# Gap between filled and empty levels, defect formation energy and maximum shift of a host atom of point defects in crystals that contain aluminium: calculated values

The following table gives calculated values of the gap between filled and empty levels, defect formation energy and maximum shift of a host atom for 13 point defects in crystals that contain aluminium. All calculations were carried out with PBE in VASP 6.6.1.

```
crystal     crystal structure                                                                  defect  gap between filled and empty levels (eV)  defect formation energy (eV)  max. shift of a host atom (Å)
AlF3                ReO3 type                                            Al vacancy, cell of 31 atoms                                      0.12                         17.55                           0.02
Al3InN4                    Pm                               N vacancy (site 3 of 4), cell of 31 atoms                                      0.00                          4.06                           0.39
Al4SbAs2P                  Pm                       Al-on-As antisite (site 1 of 2), cell of 32 atoms                                      0.14                          3.28                           0.39
InAlN2                 Pmn2_1                                       In interstitial, cell of 33 atoms                                      0.00                          7.54                           1.34
Al8As5P3                   Cm                        As-on-P antisite (site 2 of 3), cell of 32 atoms                                      1.39                          0.25                           0.07
GaAlN2                   P3m1                       Ga-on-Al antisite (site 1 of 3), cell of 48 atoms                                      2.43                          1.89                           0.06
Al2PN                     R3m  P vacancy, +0.75% biaxial strain in the (0001) plane, cell of 27 atoms                                      0.00                          1.59                           0.35
AlGaIn2O6               P-6m2                                       In interstitial, cell of 31 atoms                                      0.00                          5.66                           2.34
AlGaIn2P4               P-42m                                     In-on-Ga antisite, cell of 32 atoms                                      1.22                          0.32                           0.14
Al5GaN6                    R3                       Ga-on-Al antisite (site 3 of 3), cell of 48 atoms                                      3.52                          1.94                           0.06
Al3In3As5P               Pmm2                              As vacancy (site 3 of 5), cell of 23 atoms                                      0.00                          2.12                           0.81
Sc3AlInN5                 R3m                       Al-on-Sc antisite (site 3 of 3), cell of 30 atoms                                      1.19                          2.07                           0.12
AlN                  wurtzite                                        N interstitial, cell of 49 atoms                                      0.60                          4.74                           0.59
```

Where the maximum shift of a host atom was larger, the gap between filled and empty levels was mostly smaller. An exception was found in the In-on-Ga antisite in AlGaIn2P4 and the Al vacancy in AlF3. Although the maximum shift of a host atom was larger for the In-on-Ga antisite in AlGaIn2P4 (0.14 Å) than for the Al vacancy in AlF3 (0.02 Å), the gap between filled and empty levels of the In-on-Ga antisite in AlGaIn2P4 was larger: 1.22 eV against 0.12 eV. The mean gap between filled and empty levels was 1.79 eV for the 4 crystals that contain gallium and 0.38 eV for the others. The defect energies referred to neutral defects and to atoms exchanged with the pure elements.